**Computed distance to the site's neighbours and change in volume per atom of point defects in crystals that contain platinum**

We calculated distance to the site's neighbours and change in volume per atom for 12 point defects in crystals that contain platinum. The method was PET-OMat-S, and the program was UPET.

| crystal | crystal structure | defect | mean distance to neighbours (Å) | change in volume (%) |
|---|---|---|---|---|
| PtBi2 | P31m | Au-doped, cell of 27 atoms | 2.9714 | 0.0 |
| Nb2FePtSn2 | I-42d | Tl-doped, cell of 24 atoms | 2.9201 | 0.5 |
| MnPt7 | Fm-3m | Co-doped, cell of 32 atoms | 2.7779 | -0.5 |
| NiPdPt2Si4 | Pm | 12.5% Au | 2.7323 | 0.8 |
| CoNiPdPt | Pmmm | 12.5% Al | 2.6837 | 0.6 |
| Ba2SrPt3Sb3 | R32 | Sn-doped, cell of 36 atoms | 2.6348 | 0.2 |
| Ni3PtSi3Ge | Pm | 16.7% Pd | 2.6156 | 3.0 |
| Ni3PtSi2Ge2 | Amm2 | Co-doped, cell of 32 atoms | 2.5981 | -0.2 |
| TiPtSi | half-Heusler | 25% Mn | 2.5790 | -0.2 |
| KPt2Se3 | R-3m | Ir-doped, cell of 24 atoms | 2.5306 | 0.0 |
| Co2Ni9Pt | P4/mmm | 11.1% Cu | 2.5060 | 0.7 |
| K2PtBr4 | P4/mmm | 25% Se, +2.4% biaxial strain in the (001) plane | 2.3614 | -2.8 |

Between the change in volume per atom and the distance to the site's neighbours, this table shows no clear connection. For the 5 crystals that contain nickel, the mean change in volume per atom is 1.0 %. For the rest it is -0.4 %. For the change in volume per atom, K2PtBr4 with 25% Se marks the low end of the table and Ni3PtSi3Ge with 16.7% Pd the high end.